Calculations with LDA in SIESTA provide the minimum direct gaps of the 13 crystals that contain sulfur gathered in the table below. The crystal structures used here had been relaxed beforehand with r2SCAN. The column of mean atomic masses is derived from the formulae and does not depend on the calculations.

```json
[
  {"crystal": "Ag6AsPS8", "structure": "Pm", "mean atomic mass (u)": 63.10, "minimum direct gap (eV)": 0.61},
  {"crystal": "GaBiTeS2", "structure": "Imm2", "mean atomic mass (u)": 94.08, "minimum direct gap (eV)": 1.17},
  {"crystal": "TiSn3S8", "structure": "R-3m", "mean atomic mass (u)": 55.04, "minimum direct gap (eV)": 0.44},
  {"crystal": "OsS2", "structure": "Pnnm", "mean atomic mass (u)": 84.78, "minimum direct gap (eV)": 0.79},
  {"crystal": "SnS", "structure": "Pnma", "mean atomic mass (u)": 75.38, "minimum direct gap (eV)": 1.16},
  {"crystal": "FeS2", "structure": "Pnnm", "mean atomic mass (u)": 39.99, "minimum direct gap (eV)": 0.98},
  {"crystal": "Cd5HgS6", "structure": "Cm", "mean atomic mass (u)": 79.58, "minimum direct gap (eV)": 0.70},
  {"crystal": "ZrS2", "structure": "Fd-3m", "mean atomic mass (u)": 51.78, "minimum direct gap (eV)": 0.32},
  {"crystal": "Pb2TeS", "structure": "R-3m", "mean atomic mass (u)": 143.51, "minimum direct gap (eV)": 0.58},
  {"crystal": "ZnS", "structure": "zinc blende", "mean atomic mass (u)": 48.72, "minimum direct gap (eV)": 2.21},
  {"crystal": "NaSbS2", "structure": "C2/m", "mean atomic mass (u)": 52.22, "minimum direct gap (eV)": 0.30},
  {"crystal": "HfS2", "structure": "Pca2_1", "mean atomic mass (u)": 80.87, "minimum direct gap (eV)": 1.27},
  {"crystal": "Mg2SeS", "structure": "P4/mmm", "mean atomic mass (u)": 39.91, "minimum direct gap (eV)": 2.13}
]
```

No clear connection between the mean atomic mass and the minimum direct gap can be made out in this table. The largest minimum direct gap in the table belongs to ZnS and the smallest to NaSbS2, the two values being 2.21 eV and 0.30 eV.